We have now completed PBE calculations in the unnamed plane-wave code for 11 films that contain sulfur, and the table below gives the resulting band gap and surface energy for each of them.

```
crystal	crystal structure	film	band gap (eV)	surface energy (J/m²)
Zr3Te2S(10-10)	R32	5.5 Å	0.0	0.9
In2CS(11-20)	R3m	5.8 Å	0.4	0.8
YbS(001)	rock salt	14.1 Å	0.0	0.5
Cd3TeS2(11-20)	P-3m1	6.0 Å	0.0	0.5
La2NiS4(100)	I4/mmm	7.0 Å	0.0	0.5
Cu2GeS3(010)	Cc	5.7 Å	0.0	0.4
NaCr2S4(110)	P2/m	14.9 Å	0.0	0.3
CdS(10-10)	wurtzite	14.6 Å	1.4	0.3
Pb2SeS(110)	P4mm	9.2 Å	0.9	0.2
Li3PSe2S2(100)	P-42_1m	6.2 Å	2.4	0.2
Sn2SeS(11-20)	R-3m	4.2 Å	1.3	0.1
```

Looking across the table, the band gap and the surface energy mostly move in opposite directions, so that a larger band gap usually comes with a lower surface energy. The comparison between In2CS(11-20) and Cu2GeS3(010) runs the other way. Although the band gap of In2CS(11-20) is larger, at 0.4 eV against 0.0 eV, its surface energy is higher, at 0.8 J/m² against 0.4 J/m². Of all the entries, Zr3Te2S(10-10) shows the highest surface energy, namely 0.9 J/m², and Sn2SeS(11-20) the lowest, namely 0.1 J/m².